# Table of density of states near the Fermi level and maximum atomic spin moment, films that contain cobalt

This memo covers 12 films that contain cobalt. For each, density of states near the Fermi level and maximum atomic spin moment were calculated with PBE, using SIESTA.

| crystal | crystal structure | film | DOS within 0.2 eV of the Fermi level (states/eV per atom) | max. spin moment of an atom (μB) |
|---|---|---|---|---|
| CoIr(10-10) | NiAs type | 4.6 Å | 1.472 | 1.86 |
| Co3Ru2(111) | – | 10 Å, Ru at the surface | 1.388 | 1.58 |
| Co3NiCu(010) | Imm2 | 3.5 Å | 1.345 | 1.85 |
| CoPt(110) | – | 11 Å, Pt at the surface | 1.342 | 2.06 |
| CoNiPd(11-20) | P3m1 | 6.6 Å | 1.195 | 2.04 |
| AlCo2Ru(110) | – | 8 Å, Ru at the surface | 1.109 | 1.36 |
| Zn2CoAu(110) | P4/mmm | 6.6 Å | 0.955 | 1.15 |
| Fe3Co(010) | Cmmm | 6.0 Å | 0.895 | 2.81 |
| CaCo2As2(101) | – | 11 Å, As at the surface | 0.758 | 0.44 |
| Co2CuAg(110) | P4mm | 7.6 Å | 0.715 | 1.83 |
| Ga2Fe3Co5(110) | – | 10 Å, Ga at the surface | 0.531 | 2.82 |
| Zr2VCoH6(010) | Amm2 | 7.2 Å | 0.472 | 1.91 |

The maximum atomic spin moment ranges from 0.44 μB for CaCo2As2(101) to 2.82 μB for Ga2Fe3Co5(110). No clear link between the maximum atomic spin moment and the density of states near the Fermi level appears in these results.